Shear modulus, birefringence, Debye temperature and density of crystals that contain fluorine

The table lists shear modulus, birefringence, Debye temperature and density for 6 crystals that contain fluorine, calculated with PBEsol in Quantum ESPRESSO 7.5.

<table>
<tr><th>crystal</th><th>shear modulus (GPa)</th><th>birefringence, extraordinary less ordinary index</th><th>elastic Debye temperature (K)</th><th>density (g/cm³)</th></tr>
<tr><td>Rb4I3F (Pm-3m)</td><td>6</td><td>0.00</td><td>123</td><td>3.46</td></tr>
<tr><td>Cs2SiF6 (Fm-3m)</td><td>7</td><td>0.00</td><td>167</td><td>3.92</td></tr>
<tr><td>Rb4BrF3 (Pm-3m)</td><td>11</td><td>0.00</td><td>189</td><td>3.49</td></tr>
<tr><td>BaPb3F8 (Pm-3m)</td><td>24</td><td>0.00</td><td>237</td><td>7.15</td></tr>
<tr><td>KClF4 (I4/mcm)</td><td>8</td><td>0.11</td><td>240</td><td>2.48</td></tr>
<tr><td>InF3 (R-3c)</td><td>20</td><td>0.01</td><td>273</td><td>4.68</td></tr>
</table>

As a rule, the shear modulus is higher in crystals whose density is higher. Rb4I3F and KClF4 go against this tendency. Rb4I3F has the higher density (3.46 g/cm³ against 2.48 g/cm³), yet its shear modulus is lower: 6 GPa against 8 GPa. The highest density in the table belongs to BaPb3F8 (7.15 g/cm³), the lowest to KClF4 (2.48 g/cm³).